Computed minimum optical phonon frequency and bulk modulus for crystals that contain germanium

Here are the minimum optical phonon frequency and bulk modulus of 14 crystals that contain germanium. None of these values is taken from experiment: each comes from my own MACE-MPA-0 calculation in MACE.

| crystal | min. optical phonon at Γ (cm⁻¹) | bulk modulus (GPa) |
|---|---|---|
| Ti2GeSnO6 (P4/mmm) | -234.2 | 168.57 |
| Co3NiGe2 (Pm) | 96.5 | 193.92 |
| SiGe (Cm) | 100.3 | 78.26 |
| NiPtGe (Pmmn) | 58.6 | 176.40 |
| Co7PtSiGe7 (Cm) | 59.4 | 153.09 |
| Co3PdSi3Ge (Pm) | 115.1 | 164.35 |
| Co2Ni2SiGe3 (Pm) | 112.4 | 149.37 |
| Ni3Pt3Si2Ge (Pm) | 61.9 | 179.00 |
| NbMnGe4 (C2/m) | 91.2 | 91.41 |
| VW3Si4Ge4 (Imm2) | 121.4 | 189.86 |
| HfGeN2O (I4mm) | 130.5 | 135.90 |
| MnCoGe2 (C2/m) | 76.5 | 93.86 |
| NiPd2RuGe2 (P-4m2) | 73.1 | 148.45 |
| Fe3Co6Si2Ge (P-3m1) | 87.4 | 228.44 |

The minimum optical phonon frequency is highest for HfGeN2O, with 130.5 cm⁻¹, and lowest for Ti2GeSnO6, with -234.2 cm⁻¹. Knowing the bulk modulus of a crystal in this table tells me little about its minimum optical phonon frequency. The phonon frequencies in the table include a negative value. By convention this denotes an imaginary frequency, and an imaginary frequency shows that the structure is not stable as given.